This table reports calculated change in volume per atom and distance to the site's neighbours for 7 point defects in crystals that contain titanium. The calculations used PET-MAD-S 1.6 in UPET.

| crystal | crystal structure | defect | change in volume (%) | mean distance to neighbours (Å) |
|---|---|---|---|---|
| Hf3Ti2N5 | R-3m | 20% C | 1.37 | 2.256 |
| SrHfTiPbO6 | Pmm2 | Zr-doped, cell of 40 atoms | 0.38 | 2.087 |
| TiN | rock salt | 12.5% O | 0.20 | 2.204 |
| TiTaNb2N4 | P3m1 | Sb-doped, cell of 32 atoms | 2.33 | 2.331 |
| Ti3TaSi4 | Pmmm | 25% As | 3.81 | 2.829 |
| KTiPBr2 | P-6m2 | Sn-doped, cell of 35 atoms | 3.01 | 2.847 |
| TiMo2 | Fmmm | 25% Zr | 2.59 | 2.793 |

In most cases, the change in volume per atom is larger where the distance to the site's neighbours is larger. TiN with 12.5% O and Zr-doped SrHfTiPbO6 depart from this tendency. TiN with 12.5% O has the larger distance to the site's neighbours (2.204 Å against 2.087 Å), yet its change in volume per atom (0.20 %) is smaller than that of Zr-doped SrHfTiPbO6 (0.38 %). For the 3 crystals that contain nitrogen, the distance to the site's neighbours averages 2.264 Å. The other crystals average 2.639 Å.